### Crystals with the rock-salt structure: elastic constant C44 and lattice parameter a

Here we compare 11 crystals with the rock-salt structure by their elastic constant C44 and lattice parameter a. Every value comes from a PET-OMat-S calculation in UPET.

| crystal | C44 (GPa) | a (Å) |
|---|---|---|
| TaN | 26.24 | 4.42 |
| TlCl | 4.19 | 6.52 |
| SnBi | 6.93 | 6.35 |
| BaSe | 15.18 | 6.69 |
| AlN | 262.60 | 4.07 |
| TmN | 133.58 | 4.81 |
| NaCl | 13.16 | 5.69 |
| LuSe | 0.22 | 5.64 |
| ScAs | 37.07 | 5.49 |
| ScTe | 9.43 | 5.90 |
| MnS | 43.89 | 4.97 |

The elastic constant C44 ranges from 0.22 GPa for LuSe up to 262.60 GPa for AlN. Where the elastic constant C44 is higher, the lattice parameter a tends to be smaller. Compare BaSe with LuSe. The elastic constant C44 is higher for BaSe, 15.18 GPa against 0.22 GPa, and still the lattice parameter a of BaSe is larger: 6.69 Å against 5.64 Å. Split the table in two: 3 crystals contain nitrogen and average an elastic constant C44 of 140.81 GPa, and the remaining ones average 16.26 GPa.